# Calculated elastic constants C44 of crystals of two elements

Listed below are 10 crystals of two elements with their elastic constants C44. The values were calculated in UPET 0.3.1 at the PET-OMat-S level. The mean atomic mass was taken from the formula and was not calculated.

\begin{tabular}{lrrr}
\hline
crystal & structure & mean atomic mass (u) & C44 (GPa) \\
\hline
HfRu & CsCl type & 139.78 & 77.0 \\
Co7Pd3 & P3m1 & 73.18 & 67.0 \\
CaPt2 & cubic Laves & 143.41 & 61.6 \\
LiCu2 & I4/mmm & 44.68 & 53.6 \\
SrAl2 & cubic Laves & 47.19 & 50.4 \\
GdTl3 & Cu3Au type & 192.60 & 28.9 \\
GeO2 & R32 & 34.88 & 24.9 \\
W3Mo4 & R-3m & 133.62 & 16.2 \\
AgPb & CsCl type & 157.53 & 12.9 \\
Cd7Pb & P4/mmm & 124.26 & 3.2 \\
\hline
\end{tabular}

The elastic constant C44 ranged from 3.2 GPa for Cd7Pb to 77.0 GPa for HfRu. In this set of crystals, the elastic constant C44 gave no clear indication of the mean atomic mass.